### Calculated elastic constant C44, elastic constant C11, elastic constant C13 and formation energy for crystals that contain lanthanum

Below are calculated elastic constant C44, elastic constant C11, elastic constant C13 and formation energy for 17 crystals that contain lanthanum. Method: MACE-MPA-0, program: MACE 0.3.16.

```
crystal	C44 (GPa)	C11 (GPa)	C13 (GPa)	formation energy (eV/atom)
CsLaBi (I4/mmm)	8.30	32	10	-0.56
LaYSc2O6 (P-3m1)	78.71	217	105	-3.65
LaAlPt2Si (P4/nmm)	42.59	161	87	-1.12
Ba2LaSbO6 (R-3)	48.53	178	81	-2.78
LaScTa2O8 (I-4)	9.47	191	80	-3.30
La2MgSiO6 (R-3)	89.45	283	97	-3.30
La2YAl3O9 (P4/mmm)	138.26	333	126	-3.42
LaYBr3Cl3 (P-6)	26.19	33	31	-2.28
La5YO9 (R3)	56.61	186	74	-3.60
La2O3 (P-3m1)	55.60	183	72	-3.60
LaYSc2O6 (P3m1)	69.32	183	99	-3.51
La2Ga8Co (P4/mmm)	44.76	129	37	-0.46
Ca2LaIrO6 (R-3)	44.19	202	79	-2.44
LaTiAl2O6 (P-3m1)	117.43	184	145	-3.02
La2ReO5 (P4/n)	51.82	213	95	-2.99
LaTi2CuO6 (P4/mmm)	27.04	332	150	-2.78
LaRhSb (P-62m)	34.74	125	72	-0.97
```

The elastic constant C11 runs from 32 GPa for CsLaBi up to 333 GPa for La2YAl3O9. Crystals with a higher elastic constant C11 mostly have a higher elastic constant C13 as well, though not in every case.

Ca2LaIrO6 and LaYSc2O6 (P3m1) go against this. Ca2LaIrO6 has the higher elastic constant C11 of the two (202 GPa against 183 GPa), yet its elastic constant C13 is lower: 79 GPa against 99 GPa. La2O3 and LaTiAl2O6 have nearly the same elastic constant C11 (183 GPa and 184 GPa) but clearly different values of elastic constant C13: 72 GPa and 145 GPa.